Using VASP and PBEsol, the density and mean nearest-neighbour distance were calculated for 16 crystals that contain germanium, as listed in the table below. The mean atomic mass needs no calculation, since the formula alone fixes it.

```
crystal      structure  density (g/cm³)  mean nearest-neighbour distance (Å)  mean atomic mass (u)
Si6GeC5             Cm             3.58                                1.925                 25.10
TiGe3O8             P2             5.74                                1.873                 32.81
CaGeBN          P4/nmm             4.13                                1.857                 34.38
Ti2GeSnO8           P3             2.50                                1.784                 34.59
Li2WGeS6            R3             4.09                                2.323                 46.27
ScGe2BiO6         Amm2             5.71                                1.986                 49.52
ZrSi2Ge3          P3m1             4.29                                2.447                 60.88
VZn2Ge2           Imm2             6.52                                2.445                 65.39
Nb3Co3SiGe2      P-62m             8.56                                2.440                 69.87
SiGeSn            Pmm2             4.79                                2.505                 73.14
CdAuGe8           Cmmm             7.23                                2.526                 89.04
Ge5Sn3            Pmm2             5.52                                2.557                 89.91
NiPtGe2             Pm            11.27                                2.405                 99.76
Co3W3SiGe2         P-6            12.92                                2.372                100.18
MgAg2GeTe4        Ama2             5.50                                2.666                102.88
Ge2Bi2Te3S2         Cm             6.55                                2.673                112.24
```

Of all the crystals listed, Ge2Bi2Te3S2 comes out with the largest mean nearest-neighbour distance (2.673 Å), while Ti2GeSnO8 has the smallest (1.784 Å). The mean nearest-neighbour distance mostly rises along with the mean atomic mass. Co3W3SiGe2 does not fit this tendency. Its mean atomic mass is higher than that of ZrSi2Ge3 (100.18 u against 60.88 u), yet its mean nearest-neighbour distance is smaller (2.372 Å against 2.447 Å).